### The volume per atom and density of crystals of space group Pm-3m

Using BLYP in VASP, I worked out the volume per atom and density for 9 crystals of space group Pm-3m, and these calculated values make up the table below. It should be said that the mean atomic mass is taken from the formula and is not an output of the calculations.

```
crystal  mean atomic mass (u)  volume per atom (Å³)  density (g/cm³)
K                        39.1                  85.5              0.8
CaH4                      8.8                  15.4              1.0
Rb                       85.5                 110.9              1.3
Sc                       45.0                  27.0              2.8
Zn                       65.4                  20.4              5.3
Zr                       91.2                  26.0              5.8
Pd                      106.4                  19.1              9.3
Ta                      180.9                  21.6             13.9
Au                      197.0                  22.5             14.6
```

In most cases a higher density goes with a higher mean atomic mass. CaH4 and K are a case where the tendency fails, since CaH4 has the higher density (1.0 g/cm³ compared with 0.8 g/cm³) but a mean atomic mass that is lower (8.8 u compared with 39.1 u). The volume per atom of K is 85.5 Å³, whereas that of CaH4 is 15.4 Å³. This is why K is less dense even though its atoms are heavier, as density is simply the mean atomic mass divided by the volume per atom. The density ranges from 0.8 g/cm³ for K up to 14.6 g/cm³ for Au.